This table holds calculated surface energy, electron affinity, ionisation energy and minimum direct gap for 7 films that contain germanium. The method is PBE, and the program is the unnamed code.

| crystal | crystal structure | film | surface energy (J/m²) | electron affinity (eV) | ionisation energy (eV) | minimum direct gap (eV) |
|---|---|---|---|---|---|---|
| Ge2Sn2C(010) | Cm | 7.9 Å | 0.4 | 4.2 | 4.318 | 0.240 |
| AuGe2SbTe5(11-20) | P3m1 | 4.3 Å | 0.1 | 4.0 | 4.275 | 0.414 |
| Si2GeC(110) | Pmc2_1 | 6.0 Å | 0.9 | 4.5 | 4.911 | 0.435 |
| GeSn4C3(11-20) | P3m1 | 3.8 Å | 0.7 | 4.1 | 4.762 | 0.635 |
| GeSnO4(001) | P2_1/c | 5.1 Å | 1.1 | 6.2 | 7.369 | 1.160 |
| GeO2(110) | rutile | 9.5 Å | 0.9 | 6.4 | 7.629 | 1.203 |
| BaLi2GeS4(100) | I-42m | 13.4 Å | 0.4 | 3.9 | 6.106 | 2.171 |

The highest surface energy belongs to GeSnO4(001) (1.1 J/m²), the lowest to AuGe2SbTe5(11-20) (0.1 J/m²). Crystals with a higher surface energy mostly have a larger electron affinity as well. Compare GeSn4C3(11-20) with Ge2Sn2C(010). With 0.7 J/m², GeSn4C3(11-20) has the higher surface energy (against 0.4 J/m²), yet its electron affinity of 4.1 eV is smaller than the 4.2 eV of Ge2Sn2C(010).